### Table of band gaps for crystals that contain arsenic

For 12 crystals that contain arsenic, the band gaps were calculated with PBE0 in the unnamed code and are given below. Geometries were taken from a prior relaxation with PBE. No calculation is involved in the mean atomic mass. It is fixed by the formula.

| crystal | structure | mean atomic mass (u) | band gap (eV) |
|---|---|---|---|
| Ga2AsP | P-4m2 | 61 | 2.301 |
| Ta2NbAsO10 | Amm2 | 49 | 5.446 |
| Ga6Sb2AsP3 | C2 | 69 | 1.587 |
| In2SbAs | P-4m2 | 107 | 0.000 |
| Ga3SbAs2 | I-4m2 | 80 | 1.191 |
| RbZn4As3 | P4/mmm | 71 | 1.238 |
| In5AsP4 | Imm2 | 77 | 1.545 |
| AlInAs2 | R3m | 73 | 1.705 |
| Ga4In3Sb4As3 | R3m | 95 | 0.000 |
| Ga4As3P | R3m | 67 | 1.907 |
| In3As2P | P3m1 | 88 | 1.045 |
| Ga5As2P3 | R3m | 59 | 2.393 |

Splitting the table into the 4 crystals that contain antimony and the rest gives mean band gaps of 0.695 eV and 2.197 eV. Band gap and mean atomic mass mostly move in opposite directions in this set. In5AsP4 and RbZn4As3 do not follow this: In5AsP4 has the larger band gap (1.545 eV against 1.238 eV), but its mean atomic mass is higher (77 u against 71 u).